Crystals of two elements: formation energy, density and volume per atom

Calculated formation energy, density and volume per atom of 12 crystals of two elements are given below. Method: SevenNet-0. Program: SevenNet 0.13.0.

| crystal | structure | formation energy (eV/atom) | density (g/cm³) | volume per atom (Å³) |
|---|---|---|---|---|
| GeSn3 | I-42d | 0.0774 | 6.7 | 26.5 |
| In6Pd | P4/mmm | -0.1700 | 7.4 | 25.6 |
| In2Au | I4/mmm | -0.1020 | 10.1 | 23.4 |
| Mo3Sb7 | Im-3m | -0.0759 | 8.4 | 22.5 |
| Nb3In | Pm-3n | 0.0356 | 8.6 | 19.0 |
| Al12Mo | Im-3 | -0.1417 | 3.2 | 16.8 |
| Ti2Ni | antifluorite | -0.1748 | 5.1 | 16.7 |
| ThNi2 | cubic Laves | -0.4044 | 11.9 | 16.3 |
| Ti2S | CdI2 type | -1.0245 | 4.3 | 16.3 |
| NbRu | CsCl type | -0.1933 | 10.0 | 16.2 |
| CuPt | WC type | -0.1670 | 15.2 | 14.1 |
| CoGe | C2/m | -0.2685 | 8.2 | 13.3 |

Formation energy and volume per atom tend to rise together: where formation energy is higher, volume per atom is mostly larger. The tendency does not hold for Nb3In and In6Pd. Although the formation energy of Nb3In (0.0356 eV/atom) is higher than that of In6Pd (-0.1700 eV/atom), its volume per atom (19.0 Å³) is smaller than that of In6Pd (25.6 Å³). The largest volume per atom belongs to GeSn3, at 26.5 Å³. The smallest belongs to CoGe, at 13.3 Å³.